### Calculated mean nearest-neighbour distances of crystals that contain carbon

This memo collects calculated mean nearest-neighbour distances for 15 crystals that contain carbon. The calculations were run with rev-vdW-DF2 in Quantum ESPRESSO 7.5. The mean atomic mass is taken from the formula of each crystal and was not calculated.

```
crystal      structure  mean nearest-neighbour distance (Å)  mean atomic mass (u)
SiPb2C            Pmm2                                 2.24                 113.6
GePb8C7           P3m1                                 2.34                 113.4
Zr3Ge2Pb3C4       P3m1                                 2.31                  90.7
TaSiSnC            R3m                                 2.16                  84.9
GePbCO            P3m1                                 2.05                  77.0
GePbC2           P-6m2                                 2.04                  76.0
Ta2Si4Ge3C3       P3m1                                 2.09                  60.7
GeSnC2           P-6m2                                 1.99                  53.8
SiGe2C            P3m1                                 2.06                  46.3
TaSi2C3           P3m1                                 1.87                  45.5
CuAgB2C2         P-3m1                                 1.91                  36.2
ZrSiC2             R3m                                 1.80                  35.8
Si4GeC3            R3m                                 1.96                  27.6
H6C6Br3N        P2_1/m                                 1.31                  20.7
NaC12           P6/mmm                                 1.53                  12.9
```

The largest mean nearest-neighbour distance in the table belongs to GePb8C7 (2.34 Å), and the smallest belongs to H6C6Br3N (1.31 Å). The mean atomic mass and the mean nearest-neighbour distance mostly move in the same direction. A crystal with a higher mean atomic mass usually also has a larger mean nearest-neighbour distance.

Comparing GePbCO with Ta2Si4Ge3C3 shows an exception. The mean atomic mass of GePbCO is higher (77.0 u against 60.7 u), while its mean nearest-neighbour distance is smaller (2.05 Å against 2.09 Å). The same departure from the tendency is seen for GePbC2 relative to SiGe2C. GePbC2 has a higher mean atomic mass, 76.0 u as opposed to 46.3 u. Its mean nearest-neighbour distance is nevertheless smaller, at 2.04 Å compared with 2.06 Å for SiGe2C.